The table lists the mean nearest-neighbour distance and density of 7 crystals with the rock-salt structure, calculated with r2SCAN+rVV10 in VASP 6.6.1.

| crystal | mean nearest-neighbour distance (Å) | density (g/cm³) |
|---|---|---|
| GeO | 2.36 | 5.62 |
| SnSe | 2.99 | 6.15 |
| SnS | 2.89 | 5.19 |
| InTe | 3.10 | 6.76 |
| GeSe | 2.80 | 5.74 |
| TlI | 3.48 | 6.50 |
| SiC | 2.01 | 4.09 |

InTe has the highest density in the table, at 6.76 g/cm³, and SiC the lowest, at 4.09 g/cm³. The table shows a tendency for the mean nearest-neighbour distance to increase along with the density. GeO departs from this tendency: its density is higher than that of SnS (5.62 g/cm³ against 5.19 g/cm³), yet its mean nearest-neighbour distance is smaller (2.36 Å against 2.89 Å).